**Crystals of two elements: calculated densities of states near the Fermi level**

The densities of states near the Fermi level shown here for 14 crystals of two elements were not measured but calculated, with TPSS as implemented in VASP 6.6.1. These calculations were performed on structures relaxed in advance with PBE+D3(BJ). The column for the mean atomic mass was determined by the formula of each compound, not by the calculations.

```json
[
  {"crystal": "SnO", "structure": "P4/nmm", "mean atomic mass (u)": 67.4, "DOS within 0.2 eV of the Fermi level (states/eV per atom)": 0.03},
  {"crystal": "PtSe2", "structure": "CdI2 type", "mean atomic mass (u)": 117.7, "DOS within 0.2 eV of the Fermi level (states/eV per atom)": 0.24},
  {"crystal": "GeSe2", "structure": "CdI2 type", "mean atomic mass (u)": 76.9, "DOS within 0.2 eV of the Fermi level (states/eV per atom)": 0.27},
  {"crystal": "TiSe2", "structure": "CdI2 type", "mean atomic mass (u)": 68.6, "DOS within 0.2 eV of the Fermi level (states/eV per atom)": 0.30},
  {"crystal": "VSe2", "structure": "P6_3/mmc", "mean atomic mass (u)": 69.6, "DOS within 0.2 eV of the Fermi level (states/eV per atom)": 0.31},
  {"crystal": "ZrTe2", "structure": "CdI2 type", "mean atomic mass (u)": 115.5, "DOS within 0.2 eV of the Fermi level (states/eV per atom)": 0.33},
  {"crystal": "CuSe", "structure": "rock salt", "mean atomic mass (u)": 71.3, "DOS within 0.2 eV of the Fermi level (states/eV per atom)": 0.51},
  {"crystal": "VSe2", "structure": "CdI2 type", "mean atomic mass (u)": 69.6, "DOS within 0.2 eV of the Fermi level (states/eV per atom)": 0.52},
  {"crystal": "NbSe2", "structure": "CdI2 type", "mean atomic mass (u)": 83.6, "DOS within 0.2 eV of the Fermi level (states/eV per atom)": 0.54},
  {"crystal": "NbTe2", "structure": "CdI2 type", "mean atomic mass (u)": 116.0, "DOS within 0.2 eV of the Fermi level (states/eV per atom)": 0.64},
  {"crystal": "VS2", "structure": "CdI2 type", "mean atomic mass (u)": 38.4, "DOS within 0.2 eV of the Fermi level (states/eV per atom)": 0.69},
  {"crystal": "TaSe2", "structure": "P6_3/mmc", "mean atomic mass (u)": 113.0, "DOS within 0.2 eV of the Fermi level (states/eV per atom)": 0.81},
  {"crystal": "NbS2", "structure": "P6_3/mmc", "mean atomic mass (u)": 52.3, "DOS within 0.2 eV of the Fermi level (states/eV per atom)": 0.85},
  {"crystal": "CoSe", "structure": "P4/nmm", "mean atomic mass (u)": 69.0, "DOS within 0.2 eV of the Fermi level (states/eV per atom)": 1.08}
]
```

Within this set of crystals, the density of states near the Fermi level and the mean atomic mass showed no clear connection. Among these crystals, SnO had the lowest density of states near the Fermi level (0.03 states/eV per atom) and CoSe the highest (1.08 states/eV per atom).